## Calculated shear modulus, elastic constant C44 and minimum optical phonon frequency of crystals that contain magnesium

The table below lists the shear modulus, elastic constant C44 and minimum optical phonon frequency of 7 crystals that contain magnesium, calculated with MACE-MPA-0 in MACE. The column with the mean atomic mass is derived from the formula and not from any calculation.

```
crystal,shear modulus (GPa),C44 (GPa),mean atomic mass (u),min. optical phonon at Γ (cm⁻¹)
Mg3Ni3As4 (P-43m),21.4,23.4,54.9,70.4
Mg2CdSnS4 (P4/mmm),28.0,22.8,51.0,-36.1
Mg3Zn2HgO6 (P3m1),30.8,21.4,41.7,23.1
MgGa2P2 (R-3m),35.2,26.9,45.1,72.1
Mg3MnZn2O6 (P3m1),39.4,36.9,29.6,55.9
MgSiN2 (R3m),61.7,37.8,20.1,179.4
Mg4CdO5 (R-3m),87.8,76.5,29.0,90.2
```

With 76.5 GPa, the elastic constant C44 of Mg4CdO5 is the highest in the table. That of Mg3Zn2HgO6, 21.4 GPa, is the lowest. The elastic constant C44 and the shear modulus tend to rise together: where the elastic constant C44 is higher, the shear modulus is mostly higher too. One counterexample is Mg3Ni3As4, whose elastic constant C44 of 23.4 GPa is higher than that of Mg3Zn2HgO6 (21.4 GPa). Its shear modulus of 21.4 GPa is nevertheless lower than the 30.8 GPa found for Mg3Zn2HgO6. Splitting the table by whether the crystals contain oxygen gives a mean elastic constant C44 of 44.9 GPa for those 3 and 27.7 GPa for the rest. Imaginary phonon frequencies are listed in the table as negative values. Any such entry indicates that the structure, as given, is not stable. These calculations leave open whether every crystal listed can be made, and several exist only on paper.